# Mean nearest-neighbour distance, lattice parameter c and density of crystals of the WC type: calculated values

This table holds calculated mean nearest-neighbour distance, lattice parameter c and density for 9 crystals of the WC type. The calculations used revPBE and were run in GPAW 26.7.0. The mean atomic mass is fixed by the formula of each crystal, so it is not an output of the calculations.

```
crystal  mean atomic mass (u)  mean nearest-neighbour distance (Å)  c (Å)  density (g/cm³)
RuRe                   143.64                               2.7061  4.376             16.5
AlPt                   111.03                               2.6406  3.991             11.9
YTe                    108.25                               3.1335  4.058              6.0
HfS                    105.28                               2.6268  3.471             10.0
TaN                     97.48                               2.2448  2.910             14.7
AlRu                    64.03                               2.5831  3.935              7.4
NbP                     61.94                               2.5532  3.345              6.4
AlCo                    42.96                               2.4899  3.834              5.7
VAl                     38.96                               2.7379  4.439              4.4
```

In this set, RuRe has the highest density and VAl the lowest density, with values of 16.5 g/cm³ and 4.4 g/cm³. The density and the mean atomic mass tend to move together in this set: crystals with a higher density usually have a higher mean atomic mass.

An exception to this is TaN. Its density (14.7 g/cm³) is higher than that of YTe (6.0 g/cm³), yet its mean atomic mass (97.48 u) is lower than the 108.25 u of YTe. Density is mean atomic mass over volume per atom, so YTe can be less dense than TaN while having heavier atoms. Its atoms take up more room, 30.1 Å³ against 11.0 Å³.